Computed mean nearest-neighbour distance and formation energy for a set of crystals that contain iodine

All entries in the table below, the mean nearest-neighbour distance and formation energy of 14 crystals that contain iodine, are results of calculations with LDA performed in CP2K.

```
crystal           mean nearest-neighbour distance (Å)  formation energy (eV/atom)
CuI2 (P4/mmm)                                    2.57                      -0.170
Zn2SbI (P3m1)                                    2.60                      -0.235
GeBi2I2 (R-3m)                                   3.03                      -0.324
MnBiSe2I (C2/m)                                  2.69                      -0.453
AsI3 (R-3)                                       2.82                      -0.621
In2IBr (Amm2)                                    3.06                      -0.808
Zn2IBr3 (P-6m2)                                  2.54                      -0.814
Cr4S3I4O (Pmm2)                                  2.38                      -0.866
CdSnI4 (C2/m)                                    3.01                      -0.877
La2GeI2 (R-3m)                                   3.12                      -1.503
Na3I2Br (P4/mmm)                                 3.31                      -1.515
TiIN (Pmmn)                                      2.25                      -1.634
Ca6AsP2I3 (C2/m)                                 2.93                      -1.643
Ca6As2PI3 (C2/m)                                 2.94                      -1.647
```

- The formation energy spans a range from -1.647 eV/atom for Ca6As2PI3 to -0.170 eV/atom for CuI2.
- No clear connection between the mean nearest-neighbour distance and the formation energy emerges from these data.
- Although CuI2 and Zn2IBr3 share nearly the same mean nearest-neighbour distance (2.57 Å versus 2.54 Å), they differ clearly in formation energy, at -0.170 eV/atom and -0.814 eV/atom.